Crystals that contain chromium: net spin moments per atom

Unnamed-code calculations at the HSE06 level gave the net spin moments per atom of the 6 crystals that contain chromium listed here. Structure relaxation was done separately, with PBEsol. The column for mean atomic mass is derived from the formula alone.

| crystal | structure | mean atomic mass (u) | net moment per atom (μB) |
|---|---|---|---|
| Ti3CrMoN5 | I4mm | 36 | 0.284 |
| NbCrN2 | Imma | 43 | 0.595 |
| LuCrO3 | Pnma | 55 | 0.600 |
| HfCrCN | P4/mmm | 64 | 0.666 |
| Cr2Pd3Pt3 | Fmmm | 126 | 0.757 |
| Cr5P4I4 | P3m1 | 69 | 1.077 |

Crystals with a higher mean atomic mass mostly have a larger net spin moment per atom. Cr2Pd3Pt3 runs against this: its mean atomic mass is higher than that of Cr5P4I4 (126 u against 69 u), but its net spin moment per atom is smaller (0.757 μB against 1.077 μB). The net spin moment per atom is largest for Cr5P4I4 (1.077 μB) and smallest for Ti3CrMoN5 (0.284 μB). Averaged over the 3 crystals that contain nitrogen, the net spin moment per atom is 0.515 μB. The remaining crystals average 0.811 μB.